Crystals that contain iodine: band gap, volume per atom and formation energy

The table lists the band gap, volume per atom and formation energy of 16 crystals that contain iodine. All values were calculated with PW91 in SIESTA.

```
crystal,structure,band gap (eV),volume per atom (Å³),formation energy (eV/atom)
KBaI3,P4/mbm,3.478,55.486,-1.9004
KSrI3,P4/mbm,3.588,49.603,-1.8761
KCaI3,P4/mbm,3.768,44.709,-1.8170
Na3LiI4,P-43m,4.024,42.928,-1.4252
CaI2,Pnnm,3.424,42.030,-1.9128
Na3CuI4,P-43m,2.360,39.405,-1.2131
K10IN3,P-6m2,0.000,36.917,-0.0125
SrHgPI,Pmm2,1.132,34.517,-0.8793
Hg2AsI,R3m,0.000,33.469,-0.3078
Na5I2Cl3,C2/m,3.559,28.089,-1.7475
Mg2AsI,P3m1,1.506,27.888,-0.8607
Ta2I,C2/m,0.000,21.858,0.4758
Mn2PI,P-6m2,0.000,20.832,-0.1607
Sr2Cu3I2O4,I4/mmm,0.000,20.660,-1.5002
Co2PI,P-6m2,0.000,16.283,0.0476
MgHf4ZnI2N6,I4/mmm,0.000,15.288,-1.3356
```

In the series KCaI3 3.768 eV, KSrI3 3.588 eV, KBaI3 3.478 eV, one element moves down its group of the periodic table. The band gap falls at each step. Sorting by band gap roughly sorts by volume per atom in the same direction. The match is not exact.

Mg2AsI has a larger band gap than K10IN3, at 1.506 eV against 0.000 eV. Yet its volume per atom is smaller, at 27.888 Å³ against 36.917 Å³. One more exception comes from Na3LiI4 and KBaI3. Although the band gap of Na3LiI4 is larger at 4.024 eV, compared with 3.478 eV for KBaI3, the volume per atom of Na3LiI4 is smaller at 42.928 Å³, compared with 55.486 Å³ for KBaI3. KSrI3 and Na5I2Cl3 are close in band gap: 3.588 eV and 3.559 eV. In volume per atom they are far apart: 49.603 Å³ and 28.089 Å³.